For 17 crystals of space group Amm2, the effective electron mass and minimum direct gap were calculated with PBE, using VASP. The results are collected in the following table. No calculation was needed for the mean atomic mass, which was obtained from the formula of each crystal.

```
crystal     electron mass (mₑ)  minimum direct gap (eV)  mean atomic mass (u)
BaHf2PbO6                 0.94                    3.851                 79.75
ZrGa2WO8                  0.97                    3.257                 45.21
Ca2HfSnO6                 0.37                    3.068                 47.34
ZrHf2SnO8                 0.63                    3.027                 57.91
Li5PS4Cl2                 1.25                    2.812                 22.07
Zr2HfSnO8                 0.54                    2.812                 50.64
Ba2SrTi3O9                0.79                    2.621                 43.32
SrTiO3                    0.66                    2.514                 36.70
ZrSnPb2O6                 0.46                    2.114                 72.03
ZrSiSn2O6                 0.35                    2.040                 45.27
Li8GePbO8                 0.64                    1.933                 25.74
RbK5S6                    0.53                    1.756                 39.44
Zn3CdS4                   0.16                    1.563                 54.60
Na4SeS                    0.20                    1.365                 33.83
Zn3CdSe4                  0.08                    0.807                 78.05
Zn3CdTe4                  0.07                    0.788                102.37
K6SbPTe8                  0.55                    0.323                 88.01
```

In most cases, a crystal with a larger effective electron mass than another also had a larger minimum direct gap. An exception was found in Li8GePbO8 and Ca2HfSnO6. Although the effective electron mass was larger for Li8GePbO8 (0.64 mₑ) than for Ca2HfSnO6 (0.37 mₑ), the minimum direct gap of Li8GePbO8 was smaller: 1.933 eV against 3.068 eV.